Computed mean nearest-neighbour distance, density and band gap for a set of crystals that contain yttrium

Calculations with PBEsol in Quantum ESPRESSO 7.5 provided the mean nearest-neighbour distance, density and band gap of 7 crystals that contain yttrium, which are presented in the following table.

| crystal | structure | mean nearest-neighbour distance (Å) | density (g/cm³) | band gap (eV) |
|---|---|---|---|---|
| YScGa2N4 | Pm | 2.00 | 5.08 | 1.71 |
| YSb5O12 | R-3m | 2.02 | 6.04 | 3.14 |
| Y4MgP4O | P-43m | 2.29 | 4.13 | 0.00 |
| YScN2 | P4/mmm | 2.34 | 5.24 | 0.00 |
| YIn3N4 | Pm-3m | 2.35 | 7.79 | 0.00 |
| CsYCdN2 | P-4m2 | 2.49 | 5.04 | 0.21 |
| YInS2 | R3m | 2.81 | 4.52 | 0.60 |

Within this set, the mean nearest-neighbour distance offers no reliable guide to the density. With mean nearest-neighbour distance values of 2.34 Å and 2.35 Å, YScN2 and YIn3N4 are almost indistinguishable in this respect, whereas their density values, 5.24 g/cm³ and 7.79 g/cm³, are clearly distinct. The density ranges from 4.13 g/cm³ for Y4MgP4O to 7.79 g/cm³ for YIn3N4.